Here are 15 crystals of space group Cm with their volume per atom, band gap and density, calculated with PBE using VASP 6.6.1.

\begin{tabular}{lrrr}
\hline
crystal & volume per atom (Å³) & band gap (eV) & density (g/cm³) \\
\hline
Si7GeSn3C3 & 18.462 & 0.00 & 4.25 \\
Fe2BiSbO6 & 14.422 & 0.00 & 6.20 \\
TaNb3P4 & 15.948 & 0.00 & 7.60 \\
Y2Sc3GaN6 & 12.443 & 0.46 & 5.19 \\
Mn2BiSbO6 & 13.081 & 0.00 & 6.81 \\
InAlSb2 & 26.031 & 0.00 & 6.14 \\
Al2Ga3BP6 & 19.072 & 1.22 & 3.34 \\
HfTaNbN3 & 11.031 & 0.00 & 12.40 \\
ZnCd3Te2Se2 & 31.132 & 0.40 & 5.44 \\
AlB6Sb7 & 19.886 & 0.22 & 5.63 \\
TaAl7CuW2 & 15.207 & 0.00 & 7.95 \\
TaNb3As6P2 & 17.851 & 0.00 & 7.53 \\
NiIr2RuSi8 & 14.954 & 0.00 & 7.11 \\
Ge6Sn3Te3Se4S2 & 26.357 & 0.46 & 5.44 \\
AlGa3SbAs2P & 24.446 & 0.24 & 4.57 \\
\hline
\end{tabular}

The highest density belongs to HfTaNbN3 (12.40 g/cm³), while Al2Ga3BP6 has the lowest (3.34 g/cm³). Broadly speaking, a crystal with a higher density has a smaller band gap, but the pattern is not strict. Against this, AlB6Sb7 has a higher density than Si7GeSn3C3 (5.63 g/cm³ against 4.25 g/cm³), while its band gap is larger: 0.22 eV against 0.00 eV. Another case is Ge6Sn3Te3Se4S2, which has a higher density than AlGa3SbAs2P (5.44 g/cm³ vs. 4.57 g/cm³) and still ends up with a larger band gap: 0.46 eV, compared with 0.24 eV for AlGa3SbAs2P. Averaged over the 3 crystals that contain niobium, the density comes to 9.18 g/cm³. For the rest it is 5.67 g/cm³.

These results don't settle which of the crystals can be made. A few of them exist only on paper.